**Net spin moment per atom and density of states near the Fermi level of crystals of three elements**

Below are the net spin moment per atom and density of states near the Fermi level for 10 crystals of three elements, calculated with WC as implemented in FLEUR. Before these calculations, all structures had been relaxed with PBEsol.

| crystal | structure | net moment per atom (μB) | DOS within 0.2 eV of the Fermi level (states/eV per atom) |
|---|---|---|---|
| ZnNiPt2 | P4/mmm | 0.00 | 1.04 |
| Al6WMo | C2/m | 0.01 | 0.53 |
| Al2CoAg | P4/mmm | 0.12 | 0.33 |
| CoPdGe | P4/nmm | 0.15 | 0.98 |
| V3Mn3Sn2 | Amm2 | 0.36 | 0.87 |
| VInO3 | R3c | 0.39 | 0.60 |
| NbZn2Fe | P4/mmm | 0.60 | 0.55 |
| Co2NiCu2 | P3m1 | 0.76 | 0.83 |
| MnNi2Pt | Pmmm | 0.95 | 1.42 |
| Li3LaMn2 | P6/mmm | 1.11 | 0.91 |

- Looking at the net spin moment per atom, the extremes are Li3LaMn2 at 1.11 μB and ZnNiPt2 at 0.00 μB.
- Comparing the net spin moment per atom with the density of states near the Fermi level row by row, no consistent pattern shows up.
- The mean net spin moment per atom is 0.81 μB over the 3 crystals that contain manganese and 0.29 μB over the others.